Drude plasma energy and Fermi velocity of crystals of space group P-6m2 that contain tin

The table holds 7 crystals of space group P-6m2 that contain tin with their Drude plasma energy and Fermi velocity, all calculated with PBEsol using VASP 6.6.1.

<table>
<tr><th>crystal</th><th>Drude plasma energy (eV)</th><th>mean Fermi velocity (×10⁵ m/s)</th></tr>
<tr><td>BaPtSn</td><td>4.359</td><td>4.238</td></tr>
<tr><td>SrGeSn</td><td>4.990</td><td>7.211</td></tr>
<tr><td>Au2PdSn</td><td>6.360</td><td>6.954</td></tr>
<tr><td>AgAu2Sn</td><td>7.058</td><td>7.571</td></tr>
<tr><td>Cu2SnSb</td><td>7.234</td><td>8.502</td></tr>
<tr><td>Cu2PdSn</td><td>7.329</td><td>7.549</td></tr>
<tr><td>InCu2Sn</td><td>7.895</td><td>10.852</td></tr>
</table>

As a rough rule, a higher Drude plasma energy comes with a higher Fermi velocity in these crystals. Au2PdSn and SrGeSn do not fit the trend: Drude plasma energy 6.360 eV against 4.990 eV, yet Fermi velocity 6.954 ×10⁵ m/s against 7.211 ×10⁵ m/s, so the Fermi velocity of Au2PdSn is lower. InCu2Sn has the highest Drude plasma energy in the table (7.895 eV), and BaPtSn has the lowest Drude plasma energy (4.359 eV).